Films with (010) faces: ionisation energy and band gap

Listed below are 8 films with (010) faces with their ionisation energy and band gap, all calculated in VASP 6.6.1 with LDA. Structural relaxation preceded these calculations and used HSE06.

| crystal | crystal structure | film | ionisation energy (eV) | band gap (eV) |
|---|---|---|---|---|
| CaO2(010) | C2/c | 7.1 Å | 4.47 | 2.571 |
| Pb2TeSe(010) | C2/m | 4.4 Å | 5.01 | 1.260 |
| SrS3(010) | Aea2 | 16.1 Å | 5.08 | 1.149 |
| Ag2SnTe2Se(010) | Cmc2_1 | 20.1 Å | 5.14 | 0.181 |
| Ag2SiSe3(010) | Cmc2_1 | 10.8 Å | 5.57 | 0.981 |
| SrW2O6(010) | C2/m | 17.6 Å | 6.31 | 1.348 |
| SiGeN2O(010) | Cc | 8.5 Å | 6.81 | 2.393 |
| Ga2O3(010) | Pbcn | 10.0 Å | 6.99 | 1.033 |

Ga2O3(010) has the highest ionisation energy in the table (6.99 eV). The lowest belongs to CaO2(010) (4.47 eV). In this table, the band gap and the ionisation energy show no clear relation. For the 4 crystals that contain oxygen, the mean ionisation energy comes to 6.14 eV. For the others it comes to 5.20 eV.